Computed minimum direct gap and electron affinity of films with (100) faces that contain selenium

Below you will find minimum direct gap and electron affinity of 12 films with (100) faces that contain selenium. The numbers come from PBEsol calculations run in Quantum ESPRESSO.

| crystal | crystal structure | film | minimum direct gap (eV) | electron affinity (eV) |
|---|---|---|---|---|
| Zn2TeSe(100) | Pmn2_1 | 6.2 Å | 2.2 | 3.49 |
| CdPbSe2(100) | Pmn2_1 | 6.1 Å | 0.8 | 4.20 |
| NaCuSe(100) | P4/nmm | 8.1 Å | 0.2 | 3.17 |
| GaTlSe2(100) | I4/mcm | 11.9 Å | 0.6 | 4.98 |
| Pb3TeSeS(100) | I4mm | 6.5 Å | 0.7 | 4.06 |
| Pb5TeSe2S2(100) | I4mm | 8.6 Å | 0.9 | 3.76 |
| MgCd4Te3Se2(100) | I-4m2 | 6.7 Å | 1.3 | 3.89 |
| ZnCd4Se2S3(100) | Imm2 | 6.2 Å | 1.7 | 4.10 |
| Cd5Te4Se(100) | I-4m2 | 9.1 Å | 1.3 | 4.01 |
| Cd5Se4S(100) | Immm | 3.9 Å | 1.6 | 4.07 |
| BiSbSe3(100) | Pnma | 5.8 Å | 1.2 | 4.49 |
| Zn2SeS(100) | Pmn2_1 | 7.8 Å | 2.4 | 3.58 |

Knowing the minimum direct gap of a crystal here tells you little about its electron affinity. Crystals that contain zinc (3 of them) average 2.1 eV in minimum direct gap, compared with 1.0 eV for the remainder.